For 14 crystals that contain cobalt, the table gives the formation energy, density and volume per atom. The calculations used SevenNet-l3i5 as implemented in SevenNet. Mean atomic masses are taken from the formulas, not from the calculations.

| crystal | structure | formation energy (eV/atom) | mean atomic mass (u) | density (g/cm³) | volume per atom (Å³) |
|---|---|---|---|---|---|
| Cr2FeCoMo2B4 | P2/m | -0.4081 | 45 | 7.792 | 9.673 |
| VCo2Ni2Si3 | Pm | -0.4430 | 46 | 6.608 | 11.636 |
| MnCoS | half-Heusler | -0.0957 | 49 | 6.032 | 13.392 |
| Co3PdSi3Ge | Pm | -0.4552 | 55 | 7.066 | 12.929 |
| CoNi2Cu | F-43m | 0.1386 | 60 | 9.050 | 11.003 |
| Ga2Fe3Co3 | R-3m | -0.1617 | 60 | 8.520 | 11.786 |
| Al4Co2NiCuRu4 | C2/m | -0.3540 | 63 | 8.184 | 12.721 |
| Mn3GaCo3Sn | P4mm | -0.0056 | 66 | 8.808 | 12.490 |
| SrZrCo4Ge4 | C2/m | -0.4576 | 71 | 7.357 | 15.914 |
| Co3Pd | Imm2 | 0.0568 | 71 | 9.554 | 12.306 |
| Co3Ru4 | R-3m | 0.1080 | 83 | 10.847 | 12.708 |
| DyCoSi | Pnma | -0.7469 | 83 | 8.314 | 16.612 |
| FeCo3Pt3Mo | P-4m2 | -0.1428 | 114 | 14.383 | 13.188 |
| Co3CuAg2Ir6 | Pm | 0.1283 | 134 | 16.122 | 13.814 |

CoNi2Cu has the highest formation energy, at 0.1386 eV/atom, and DyCoSi the lowest, at -0.7469 eV/atom. In general, a higher formation energy goes with a higher density, with some exceptions. An exception is MnCoS. Its formation energy is higher than that of DyCoSi (-0.0957 eV/atom against -0.7469 eV/atom), but its density is lower: 6.032 g/cm³ against 8.314 g/cm³. For the 3 crystals that contain silicon, the mean formation energy is -0.5484 eV/atom, against -0.1085 eV/atom for the rest.